### Mean nearest-neighbour distance and net spin moment per atom for a set of sheets that contain selenium

I calculated mean nearest-neighbour distance and net spin moment per atom for 9 sheets that contain selenium with PBEsol, using GPAW. The results are collected in the table below.

```
crystal     mean nearest-neighbour distance (Å)  net moment per atom (μB)
HfVSe4                                     2.54                       0.2
VTeSe                                      2.54                       0.3
Ta2V2TeSe7                                 2.53                       0.2
Mn2SbPSe6                                  2.41                       0.8
NiSe                                       2.31                       0.4
ZrVTe2Se2                                  2.60                       0.2
Mn2P2Se5S                                  2.25                       0.9
Zr2TiMoSe8                                 2.57                       0.1
CrAgP2Se6                                  2.31                       0.3
```

The largest value of net spin moment per atom in this set, 0.9 μB, is that of Mn2P2Se5S. The smallest, 0.1 μB, is that of Zr2TiMoSe8. On the whole, a larger mean nearest-neighbour distance goes with a smaller net spin moment per atom in this table. VTeSe and Ta2V2TeSe7 are an exception. VTeSe has the larger mean nearest-neighbour distance (2.54 Å against 2.53 Å). Yet its net spin moment per atom is larger, at 0.3 μB against 0.2 μB. I separated the 3 crystals that contain phosphorus from the rest. Their mean net spin moment per atom is 0.7 μB, that of the rest 0.2 μB.